Using the unnamed code and r2SCAN, the product of resistivity and mean free path, density of states near the Fermi level and electron–phonon coupling constant were calculated for 7 crystals that contain niobium. The results are tabulated below. The mean atomic mass given in the table is derived from the composition alone.

```
crystal            resistivity × mean free path (×10⁻¹⁶ Ω m²)  mean atomic mass (u)  DOS within 0.2 eV of the Fermi level (states/eV per atom)  electron–phonon coupling λ
TiNbSi2Ge2 (F222)                                        20.9                    57                                                        0.3                         0.2
Nb2C (Pnnm)                                              16.0                    66                                                        0.4                         0.3
ZrNbC2 (R-3m)                                            10.9                    52                                                        0.3                         0.6
TiNbMo2 (F-43m)                                           5.3                    83                                                        1.1                         0.7
NbRuGe (P-6m2)                                           10.3                    89                                                        0.5                         0.7
NbRe2 (I4/mmm)                                            6.2                   155                                                        0.7                         0.8
NbMoN (P3m1)                                              6.8                    68                                                        0.6                         1.6
```

A higher density of states near the Fermi level usually goes with a smaller product of resistivity and mean free path in this table. The trend does not hold for Nb2C and ZrNbC2. Although the density of states near the Fermi level of Nb2C is higher (0.4 states/eV per atom compared with 0.3 states/eV per atom), its product of resistivity and mean free path of 16.0 ×10⁻¹⁶ Ω m² is larger than the 10.9 ×10⁻¹⁶ Ω m² of ZrNbC2.